**Summary of minimum direct gap and lattice parameter b across crystals of space group Pna2_1**

The table lists minimum direct gap and lattice parameter b for 8 crystals of space group Pna2_1, calculated with vdW-DF-cx in SIESTA.

\begin{tabular}{lrr}
\hline
crystal & minimum direct gap (eV) & b (Å) \\
\hline
MgSiN2 & 4.472 & 6.547 \\
ZnSiN2 & 3.739 & 6.282 \\
MgGeN2 & 2.554 & 6.699 \\
MgSiP2 & 1.875 & 8.118 \\
ZnGeN2 & 1.793 & 6.466 \\
MgSiAs2 & 1.615 & 8.399 \\
MgGeP2 & 1.554 & 8.192 \\
MgGeAs2 & 0.607 & 8.483 \\
\hline
\end{tabular}

The minimum direct gap is largest for MgSiN2 and smallest for MgGeAs2, at 4.472 eV and 0.607 eV. As a rule, though not without exceptions, a crystal with a larger minimum direct gap has a smaller lattice parameter b. MgGeN2 and ZnGeN2 run against this: MgGeN2 has the larger minimum direct gap (2.554 eV against 1.793 eV), yet its lattice parameter b is larger, 6.699 Å against 6.466 Å. Replacing one element by the next one down its group lowers the minimum direct gap at every step: MgGeN2 2.554 eV, MgGeP2 1.554 eV, MgGeAs2 0.607 eV. The mean minimum direct gap is 3.139 eV among the 4 crystals that contain nitrogen and 1.413 eV among the rest.